### Minimum direct gaps across crystals that contain strontium

The rows hold 13 crystals that contain strontium. Their minimum direct gaps are calculated values, obtained with HSE06@PBE in GPAW. r2SCAN was used for the relaxation that preceded these calculations. Mean atomic mass comes from the formula alone, not from the calculations.

| crystal | structure | minimum direct gap (eV) | mean atomic mass (u) |
|---|---|---|---|
| SrHfSi3O9 | P-6c2 | 6.78 | 35.31 |
| RbSrCO3F | P-6m2 | 5.99 | 36.01 |
| SrCaZr2O6 | P4/mmm | 5.61 | 40.61 |
| Sr3Zr2SnO9 | P4/mmm | 4.98 | 47.20 |
| SrCl2 | Pnnm | 6.64 | 52.84 |
| BaSrZrSnO6 | F-43m | 6.07 | 53.09 |
| Sr2ZrHfO6 | P4mm | 5.45 | 54.09 |
| SrZr2PbO6 | Cmmm | 4.21 | 57.33 |
| SrCaHf2O6 | Imm2 | 5.99 | 58.07 |
| BaSr2Cl6 | P-6 | 5.90 | 58.36 |
| SrSnS2 | P2_1/c | 1.97 | 67.61 |
| Sr3AlAs3 | Cmce | 1.66 | 73.52 |
| SrPt2PbO6 | P-6m2 | 2.79 | 78.10 |

The minimum direct gap of SrHfSi3O9 is the largest here, at 6.78 eV. That of Sr3AlAs3 is the smallest, at 1.66 eV. Where the minimum direct gap is larger, the mean atomic mass is mostly lower.

One exception is SrCaHf2O6. Its minimum direct gap is larger than that of Sr3Zr2SnO9, 5.99 eV against 4.98 eV. Yet its mean atomic mass is higher, 58.07 u against 47.20 u. RbSrCO3F and BaSr2Cl6 have nearly the same minimum direct gap, 5.99 eV and 5.90 eV. Their mean atomic mass differs clearly, 36.01 u against 58.36 u.